This table gives calculated values of the density, minimum optical phonon frequency and maximum zone-centre phonon frequency without LO shift for 7 crystals of space group P6_3mc, obtained with PBEsol in the unnamed code.

<table>
<tr><th>crystal</th><th>density (g/cm³)</th><th>min. optical phonon at Γ (cm⁻¹)</th><th>max. phonon at Γ, no LO shift (cm⁻¹)</th></tr>
<tr><td>ZrTiMoC</td><td>6.9</td><td>-64</td><td>664.1</td></tr>
<tr><td>HfTiMoC</td><td>9.5</td><td>-57</td><td>660.2</td></tr>
<tr><td>ZnTe</td><td>5.7</td><td>26</td><td>201.0</td></tr>
<tr><td>NaSnP</td><td>3.8</td><td>36</td><td>318.1</td></tr>
<tr><td>Ge3Sn</td><td>5.4</td><td>38</td><td>257.0</td></tr>
<tr><td>TiRuWC</td><td>11.5</td><td>42</td><td>691.4</td></tr>
<tr><td>SnC</td><td>6.8</td><td>75</td><td>647.5</td></tr>
</table>

TiRuWC has the highest density in the table (11.5 g/cm³). The lowest density is found for NaSnP (3.8 g/cm³). In most of the table, where the density is higher, the maximum zone-centre phonon frequency without LO shift is higher as well. ZnTe and NaSnP run against this tendency. Although the density of ZnTe is higher, 5.7 g/cm³ as against 3.8 g/cm³, its maximum zone-centre phonon frequency without LO shift (201.0 cm⁻¹) is lower than that of NaSnP (318.1 cm⁻¹). Where a phonon frequency in the table is negative, it is to be read as imaginary, and the structure is then not stable in this form.